Here we collect the density of states near the Fermi level, outward shift of the neighbours and maximum shift of a host atom of 9 point defects in crystals that contain ruthenium. The values come from calculations with r2SCAN, run in VASP.

```
crystal,crystal structure,defect,DOS within 0.4 eV of the Fermi level (states/eV per atom),mean outward shift of neighbours (Å),max. shift of a host atom (Å)
BaRu2As2,I4/mmm,"Ru vacancy, cell of 24 atoms",0.4,-0.108,0.12
TiRu,CsCl type,"Ru vacancy, cell of 31 atoms",0.3,-0.063,0.06
PtRu2,R32,"Ru vacancy (next to 4 Pt and 8 Ru), cell of 23 atoms",1.1,-0.015,0.07
Ir3RuO8,Immm,"Ru-on-Ir antisite (site 2 of 2), cell of 24 atoms",0.5,-0.013,0.02
Al4CuRu,P4/mmm,"Ru-on-Al antisite, cell of 24 atoms",0.5,-0.012,0.26
Ru5Si3,Pbam,"Ru vacancy (next to 8 Ru and 6 Si), cell of 31 atoms",0.6,-0.008,0.18
Ru3Sb,Cu3Au type,"Ru vacancy, cell of 31 atoms",1.5,-0.005,0.02
Al4Ir2Ru2Mo,P3m1,"Ru-on-Ir antisite (next to 7 Al and 1 Ru), cell of 36 atoms",0.7,-0.004,0.11
NbAlRu2,Heusler,"Nb-on-Ru antisite, cell of 32 atoms",0.3,0.042,0.06
```

The density of states near the Fermi level and the outward shift of the neighbours show no clear relation in this table.